Elastic constant C11 and volume per atom of crystals that contain selenium

Stillinger-Weber calculations with LAMMPS were performed for 13 crystals that contain selenium, and the resulting elastic constant C11 and volume per atom are given in the table.

| crystal | structure | C11 (GPa) | volume per atom (Å³) |
|---|---|---|---|
| Zn4Hg2Te3Se3 | P3m1 | 90.6 | 27.038 |
| Cd6TeSe2S3 | P3m1 | 98.4 | 27.143 |
| Zn2CdHgSe4 | P3m1 | 106.3 | 25.180 |
| Zn2Cd2Te2SeS | P3m1 | 94.6 | 27.309 |
| Zn5Te4Se | I-4 | 92.3 | 27.166 |
| Cd4TeSe2S | P3m1 | 87.9 | 28.383 |
| ZnCd3SeS3 | P3m1 | 120.3 | 24.320 |
| Zn3Hg3Se2S4 | P3m1 | 114.2 | 23.392 |
| Cd7SeS6 | R3m | 115.8 | 25.227 |
| Cd3SeS2 | P3m1 | 111.5 | 25.757 |
| Zn2Cd3Se2S3 | R3m | 120.8 | 24.020 |
| Hg6Te3Se2S | P3m1 | 71.0 | 30.217 |
| Cd6Hg2Te6SeS | R3m | 75.4 | 31.888 |

With 120.8 GPa, the elastic constant C11 of Zn2Cd3Se2S3 is the highest in the set. The lowest elastic constant C11, 71.0 GPa, is calculated for Hg6Te3Se2S. As a general tendency, crystals whose elastic constant C11 is higher have a smaller volume per atom. This tendency is not followed by Zn2Cd2Te2SeS and Zn4Hg2Te3Se3. Although the elastic constant C11 of Zn2Cd2Te2SeS is higher (94.6 GPa against 90.6 GPa), its volume per atom of 27.309 Å³ is larger than the 27.038 Å³ of Zn4Hg2Te3Se3. The mean elastic constant C11 is 87.2 GPa for the 7 members that contain tellurium and 114.8 GPa for the remainder of the set.